### Exercise on crystals that contain carbon: mean nearest-neighbour distance, bulk modulus, maximum zone-centre phonon frequency without LO shift and Young's modulus

We start from 10 crystals that contain carbon. For each of them the table gives the mean nearest-neighbour distance, bulk modulus, maximum zone-centre phonon frequency without LO shift and Young's modulus, calculated at the PET-OMat-S level with UPET.

```
crystal              mean nearest-neighbour distance (Å)  bulk modulus (GPa)  max. phonon at Γ, no LO shift (cm⁻¹)  Young's modulus (GPa)
GeSn2C (I2_12_12_1)                               2.2817               70.38                                   505                   98.6
HfWMoC2 (R3m)                                     2.1616              229.25                                   617                  313.0
ZrHf2C2N (P3m1)                                   2.2962              236.44                                   630                  406.7
Ti2AlMoC2 (P6_3mc)                                2.2207              178.27                                   655                  306.9
Cr3FeC4 (Pmmm)                                    2.0202              282.68                                   688                  419.9
Ni7CuC2 (P4/mmm)                                  2.0133              199.58                                   725                  175.3
VWC (Pna2_1)                                      2.0453              279.45                                   763                  351.2
SiC (wurtzite)                                    1.8930              208.81                                   806                  431.0
TiSi3C4 (P-4m2)                                   1.9168              188.81                                   835                  221.2
Ge3C (Cm)                                         2.0651               84.94                                   846                  133.7
```

Of the crystals in the table, Cr3FeC4 has the highest bulk modulus, 282.68 GPa, and GeSn2C has the lowest, 70.38 GPa. Compare the bulk modulus with the Young's modulus: where one is higher, the other is usually higher too.

A counterexample is found in VWC and SiC: 279.45 GPa against 208.81 GPa in bulk modulus, so VWC has the higher bulk modulus, but 351.2 GPa against 431.0 GPa in Young's modulus, so its Young's modulus is lower. Compare also Ni7CuC2 with Ti2AlMoC2. With 199.58 GPa against 178.27 GPa, Ni7CuC2 has the higher bulk modulus, while its Young's modulus is lower: 175.3 GPa for Ni7CuC2 and 306.9 GPa for Ti2AlMoC2.